### Oxygen vacancies: maximum shift of a host atom and defect formation energy

This table holds calculated maximum shift of a host atom and defect formation energy for 9 oxygen vacancies. The calculations used PBEsol as implemented in Quantum ESPRESSO 7.5.

\begin{tabular}{lrrrr}
\hline
crystal & crystal structure & defect & max. shift of a host atom (Å) & defect formation energy (eV) \\
\hline
SrGe2PbO6 & P4/mmm & O vacancy (site 1 of 2), cell of 29 atoms & 0.235 & 3.6 \\
IrO2 & Cmmm & O vacancy (site 2 of 2), +1\% biaxial strain in the (110) plane, cell of 23 atoms & 0.068 & 3.7 \\
MgZn2O3 & P3m1 & O vacancy (site 6 of 6), cell of 35 atoms & 0.310 & 3.8 \\
MgZn5O6 & R3 & O vacancy (site 4 of 4), cell of 23 atoms & 0.200 & 4.3 \\
HfTiO4 & C2/m & O vacancy (site 2 of 4), cell of 35 atoms & 0.120 & 5.9 \\
La5YO9 & Cm & O vacancy (site 9 of 9), cell of 29 atoms & 0.072 & 6.4 \\
Ba2HfO4 & I4/mmm & O vacancy (next to 2 Hf), cell of 34 atoms & 0.041 & 6.7 \\
Ba2ZrHfO6 & P4/mmm & O vacancy (next to 2 Hf), cell of 29 atoms & 0.061 & 6.8 \\
Mg3ZnO4 & Pm-3m & O vacancy (next to 6 Mg), cell of 31 atoms & 0.017 & 6.8 \\
\hline
\end{tabular}

In most cases, the defect formation energy is lower where the maximum shift of a host atom is larger. One case against the trend: for the O vacancy in MgZn5O6 the maximum shift of a host atom is 0.200 Å and the defect formation energy is 4.3 eV, for the O vacancy in IrO2 the maximum shift of a host atom is 0.068 Å and the defect formation energy is 3.7 eV. The larger maximum shift of a host atom here comes with the higher defect formation energy. Range of the maximum shift of a host atom: from 0.017 Å for the O vacancy in Mg3ZnO4 to 0.310 Å for the O vacancy in MgZn2O3. Defects are neutral. Energies refer to atoms exchanged with the pure elements.